Mean nearest-neighbour distance and minimum direct gap for a set of sheets that contain indium

For 15 sheets that contain indium, the mean nearest-neighbour distance and minimum direct gap were calculated with LDA, using SIESTA, and are collected in the table that follows.

```
crystal                             form  mean nearest-neighbour distance (Å)  minimum direct gap (eV)
In2BrClO2                       2 layers                                 2.29                      2.2
Ga2In2SeS3                      2 layers                                 2.39                      1.6
GaIn3S4                         2 layers                                 2.44                      1.5
InS                             2 layers                                 2.52                      1.5
Ga3In3Te2Se4                single layer                                 2.54                      1.8
In2SeS                          4 layers                                 2.58                      0.8
ScInSe3                     single layer                                 2.64                      2.0
GaInTe2                     single layer                                 2.66                      1.5
InBiSe3                     single layer                                 2.78                      1.6
InTe          parallel, Te over a hollow                                 2.78                      1.1
InBiTeSe2                   single layer                                 2.83                      1.1
InSb3Te3Se3                 single layer                                 2.84                      0.8
ScInTe3                     single layer                                 2.85                      1.1
InSb3Te6                    single layer                                 2.97                      0.7
InBiTe3                     single layer                                 2.98                      1.0
```

- The minimum direct gap ranges from 0.7 eV for InSb3Te6 to 2.2 eV for In2BrClO2.
- A general tendency may be observed here: the larger the minimum direct gap, the smaller, as a rule, the mean nearest-neighbour distance.
- The tendency does not hold in every case. Compare ScInSe3 and GaIn3S4: the former has the larger minimum direct gap (2.0 eV against 1.5 eV), but its mean nearest-neighbour distance is larger (2.64 Å against 2.44 Å).
- The 8 crystals that contain tellurium have a mean minimum direct gap of 1.1 eV, the others one of 1.6 eV.